### Computed density and volume per atom for crystals of three elements

I calculated the density and volume per atom of 13 crystals of three elements with r2SCAN in VASP 6.6.1 and list the results in the table below.

| crystal | structure | density (g/cm³) | volume per atom (Å³) |
|---|---|---|---|
| YAl2Ni | P4/mmm | 4.7 | 17.678 |
| Cd6Se5S | Cm | 5.4 | 28.306 |
| CuAu2Sn3 | Cm | 10.4 | 21.572 |
| LiBiS2 | R-3m | 5.4 | 21.391 |
| ZrHf5C2 | C2 | 11.5 | 18.161 |
| GaSnCl5 | Immm | 3.1 | 27.979 |
| AlAuO2 | P6_3/mmc | 9.6 | 11.120 |
| Cd4As2Se | P-6m2 | 5.4 | 29.562 |
| LaCdIr | P-62m | 10.7 | 23.028 |
| TaNbP2 | Pm | 7.8 | 17.930 |
| TiWO4 | Pmn2_1 | 7.5 | 10.858 |
| HfVN2 | P-6 | 9.8 | 10.913 |
| VMoN2 | Pmma | 7.8 | 9.342 |

In these data, knowing the volume per atom of a crystal says little about its density. The density of a crystal is its mean atomic mass divided by its volume per atom. Expressed with u and Å³, this ratio times 1.6605 is the density in g/cm³.